## Crystals of two elements, calculated mean nearest-neighbour distance and Fermi velocity

The table below holds mean nearest-neighbour distance and Fermi velocity for 20 crystals of two elements. All values were calculated with PBEsol+D3(BJ) using GPAW.

| crystal | structure | mean nearest-neighbour distance (Å) | mean Fermi velocity (×10⁵ m/s) |
|---|---|---|---|
| MgAg | CsCl type | 2.791 | 13.386 |
| InAg3 | Cu3Au type | 2.881 | 12.663 |
| Al2Pb | CdI2 type | 2.890 | 12.283 |
| In2Au | antifluorite | 2.787 | 11.908 |
| LiAl3 | Cu3Au type | 2.796 | 11.570 |
| InSb | R-3m | 2.970 | 10.463 |
| BP | NiAs type | 2.144 | 10.445 |
| LiZn | Fd-3m | 2.572 | 10.439 |
| InSb | rock salt | 2.969 | 10.318 |
| Cu3Au | Cu3Au type | 2.600 | 8.577 |
| CaHg | CsCl type | 3.169 | 8.197 |
| LuBi | rock salt | 3.021 | 8.071 |
| BaHg | CsCl type | 3.484 | 7.144 |
| GeC | NiAs type | 2.172 | 6.815 |
| ZnSe | rock salt | 2.601 | 5.289 |
| LiAl | Fd-3m | 2.699 | 5.272 |
| CaSi2 | R-3m | 2.598 | 4.058 |
| GaSe | zinc blende | 2.600 | 4.055 |
| LaHg3 | Cu3Au type | 3.256 | 3.898 |
| AgF | rock salt | 2.419 | 2.193 |

Range of Fermi velocity: from 2.193 ×10⁵ m/s for AgF to 13.386 ×10⁵ m/s for MgAg. Fermi velocity and mean nearest-neighbour distance show no consistent trend here. 4 crystals contain indium. Their mean Fermi velocity is 11.338 ×10⁵ m/s, against 7.606 ×10⁵ m/s for the rest.